# Calculated band gap and electronic permittivity of crystals that contain niobium

The table below lists the band gap and electronic permittivity of 11 crystals that contain niobium, all calculated with r2SCAN in the unnamed plane-wave code.

```
crystal     structure  band gap (eV)  electronic relative permittivity
NbSbO4           Pnna          2.823                             5.518
K2TaNbO6        Fm-3m          2.243                             5.309
KNbO3            P4mm          1.996                             5.079
TaNbV2O10          Pm          2.053                             5.063
Lu3NbO7          Pnma          3.243                             4.517
Ba2LaNbO6        C2/m          3.620                             4.489
Ba3MgNb2O9      P-3m1          3.300                             4.487
Ba3CaNb2O9      P-3m1          3.319                             4.412
Sr2NbAlO6       Fm-3m          3.496                             4.237
Ba3SrNb2O9      P-3m1          3.461                             4.226
YNbO4            C2/m          3.837                             3.978
```

In this set, no crystal exceeds NbSbO4 in electronic permittivity (5.518), and none falls below YNbO4 (3.978). Crystals with a higher electronic permittivity mostly show a smaller band gap, even if a few do not follow this pattern.

The tendency breaks down for NbSbO4 and KNbO3: NbSbO4 has the higher electronic permittivity of the two (5.518 against 5.079), yet its band gap (2.823 eV) is larger than that of KNbO3 (1.996 eV). The same kind of deviation appears for Ba2LaNbO6 relative to Ba3CaNb2O9. Here Ba2LaNbO6 has the higher electronic permittivity, 4.489 against 4.412, and yet a band gap of 3.620 eV, which is larger than the value of 3.319 eV for Ba3CaNb2O9.